# Density and volume per atom of crystals that contain molybdenum: calculated values

For 8 crystals that contain molybdenum, the density and volume per atom were computed with PBE in the unnamed plane-wave code, and the results appear in the table. Unlike the other columns, the mean atomic mass required no calculation beyond the formula. Calculations with PBE tend to produce slightly too large volumes, which makes the densities come out slightly low.

```
crystal  structure  mean atomic mass (u)  density (g/cm³)  volume per atom (Å³)
CuMo4        Pm-3m                 89.47            8.378                  17.7
TlMo     rock salt                150.16           11.382                  21.9
Cu5Mo       P4/mmm                 68.95            5.111                  22.4
Mo3Si         R-3m                 78.98            5.521                  23.8
SrMo        P3_221                 91.78            5.942                  25.6
NbMoTe4      P-6m2                116.54            6.931                  27.9
MoS3         P-62m                 48.03            2.738                  29.1
SrMo          Cmcm                 91.78            5.089                  29.9
```

The highest density belonged to TlMo (11.382 g/cm³), the lowest to MoS3 (2.738 g/cm³). The density and the volume per atom tended to move in opposite directions in this table.

Not every pair followed this tendency. NbMoTe4 had the higher density (6.931 g/cm³ against 5.111 g/cm³ for Cu5Mo), yet its volume per atom was larger: 27.9 Å³ against 22.4 Å³. NbMoTe4 was denser than Cu5Mo even though its atoms took up more room. The reason was mass: its atoms averaged 116.54 u, against 68.95 u for Cu5Mo. Since density is the mean atomic mass divided by the volume per atom, the heavier atoms more than made up for the extra space. Cu5Mo and SrMo (Cmcm) matched closely in density, with 5.111 g/cm³ and 5.089 g/cm³, while their volumes per atom of 22.4 Å³ and 29.9 Å³ were clearly apart.